## Crystals that contain sulfur compared by band gaps

For 16 crystals that contain sulfur, the band gaps given here were computed with G0W0@PBE, using VASP. All structures were first relaxed with r2SCAN+D3(BJ), and the properties were then calculated on those geometries. The mean atomic mass needs no calculation of this kind, since it is fixed by the formula of each crystal.

```
crystal      structure  mean atomic mass (u)  band gap (eV)
SiS2              Ibam                  30.7           4.55
SnS2              Ibam                  60.9           3.30
Sb2S3             C2/m                  67.9           1.62
InBi2SbS6           Cm                  84.7           1.57
HfSeS             P3m1                  96.5           1.50
BiSbS4              Cm                  76.5           1.44
ZrPtS4            P2/m                  69.1           1.43
W2Se3S              Pm                 106.1           1.41
W2SeS3            Pmm2                  90.5           1.37
BiSbS3              Cm                  85.4           1.36
W4Se3S5             Pm                  94.4           1.33
BiSbS4             P-1                  76.5           1.28
Mo2Se3S           P3m1                  76.8           1.16
WMoTeSe2S           Pm                  99.6           1.10
W3MoTeSe3S4         Pm                  95.0           1.09
W3MoTe2Se5S         Pm                 110.8           1.06
```

Sorting the table by band gap shows the mean atomic mass changing in the opposite direction in most cases, if not in all. Not every pair follows it, however. For HfSeS the band gap is 1.50 eV and for BiSbS4 (P-1) it is 1.28 eV, so HfSeS has the larger band gap, but its mean atomic mass of 96.5 u is higher than the 76.5 u found for BiSbS4 (P-1). Of the crystals in the table, SiS2 has the largest band gap, at 4.55 eV, and W3MoTe2Se5S has the smallest, at 1.06 eV. A mean band gap of 1.25 eV is found for the 8 crystals that contain selenium, compared with 2.07 eV for all other entries. The crystals ZrPtS4 and W2Se3S have nearly the same band gap, 1.43 eV and 1.41 eV, but their mean atomic mass differs clearly, at 69.1 u and 106.1 u.